Calculated density and volume per atom of crystals of space group P6_3/mmc

For 11 crystals of space group P6_3/mmc, the table gives the density and volume per atom obtained from PBE calculations in VASP. The column of mean atomic mass needs no calculation, since it follows from the formula.

```
crystal  density (g/cm³)  volume per atom (Å³)  mean atomic mass (u)
ZnSn2N               6.6                  20.0                  79.2
CaSe                 3.1                  32.4                  59.5
Ta2SiN2             10.3                  13.5                  83.6
RuSi3                5.6                  13.7                  46.3
La3N                 5.2                  34.6                 107.7
Zn3O                 6.1                  14.5                  53.0
Si2Sn3               5.6                  24.3                  82.5
SrSc                 2.1                  52.6                  66.3
Rb                   1.6                  91.5                  85.5
Nb2O                 8.1                  13.7                  67.3
TlB                  8.8                  20.2                 107.6
```

The volume per atom ranges from 13.5 Å³ for Ta2SiN2 to 91.5 Å³ for Rb. In general, a higher density goes with a smaller volume per atom in this table.

Compare TlB and RuSi3. Although the density of TlB is higher (8.8 g/cm³ against 5.6 g/cm³), its volume per atom (20.2 Å³) is larger than the 13.7 Å³ of RuSi3. The higher density of TlB comes from its mean atomic mass of 107.6 u, compared with 46.3 u for RuSi3. This outweighs its larger volume per atom.